The table below lists the work function, mean nearest-neighbour distance and surface energy of 12 films with (110) faces that contain tin. All values were calculated with PBEsol in GPAW.

| crystal | crystal structure | film | work function (eV) | mean nearest-neighbour distance (Å) | surface energy (J/m²) |
|---|---|---|---|---|---|
| MnNi2Sn(110) | Heusler | 4.2 Å | 4.46 | 2.48 | 1.51 |
| FeRu2Sn(110) | Heusler | 8.7 Å | 4.67 | 2.57 | 2.06 |
| NiCuAgSn(110) | F-43m | 4.4 Å | 4.35 | 2.58 | 1.06 |
| LiMgPdSn(110) | F-43m | 6.8 Å | 4.00 | 2.71 | 0.98 |
| CdRh2Sn(110) | Heusler | 4.5 Å | 4.61 | 2.71 | 1.30 |
| Ge3Sn4(110) | C2/m | 8.0 Å | 4.22 | 2.79 | 0.49 |
| YAuSn(110) | half-Heusler | 11.7 Å | 3.97 | 2.83 | 1.41 |
| AgSn2(110) | I4/mmm | 4.6 Å | 4.28 | 2.85 | 0.51 |
| SnSe(110) | rock salt | 14.7 Å | 4.13 | 2.86 | 0.44 |
| Ti2HgSn(110) | Pmmm | 9.7 Å | 4.31 | 2.87 | 1.24 |
| AgSnPb(110) | Fmmm | 4.9 Å | 4.15 | 2.88 | 0.56 |
| GaSnTe2(110) | P4/mmm | 9.1 Å | 4.64 | 2.96 | 0.24 |

The surface energy is highest for FeRu2Sn(110) (2.06 J/m²) and lowest for GaSnTe2(110) (0.24 J/m²). In most cases, a larger mean nearest-neighbour distance goes together with a lower surface energy. A comparison of Ti2HgSn(110) with Ge3Sn4(110) runs against this tendency: Ti2HgSn(110) has a larger mean nearest-neighbour distance (2.87 Å against 2.79 Å), and yet its surface energy, 1.24 J/m², is higher than the 0.49 J/m² of Ge3Sn4(110). Although the mean nearest-neighbour distance of FeRu2Sn(110) (2.57 Å) is close to that of NiCuAgSn(110) (2.58 Å), the two differ clearly in surface energy, with 2.06 J/m² and 1.06 J/m².